Below are the calculated maximum atomic spin moment and band gap of 6 crystals that contain cobalt. The calculations used r2SCAN+rVV10 as implemented in the unnamed code. The crystal structures used here had been relaxed beforehand with rVV10. The mean atomic mass in the table comes from the formula of each crystal rather than from the calculations.

| crystal | structure | max. spin moment of an atom (μB) | band gap (eV) | mean atomic mass (u) |
|---|---|---|---|---|
| CoCl2 | CdI2 type | 2.62 | 1.55 | 43.28 |
| CoAuH4O4 | P-1 | 1.93 | 0.00 | 32.39 |
| In3Co2Au3 | P3m1 | 2.05 | 0.00 | 131.65 |
| VCoP2S6 | C2 | 2.17 | 0.00 | 36.42 |
| CoCuH4O4 | P-1 | 2.61 | 0.53 | 19.05 |
| CoCl2 | R-3m | 2.62 | 1.56 | 43.28 |

There is a general tendency for a larger band gap to go with a larger maximum atomic spin moment.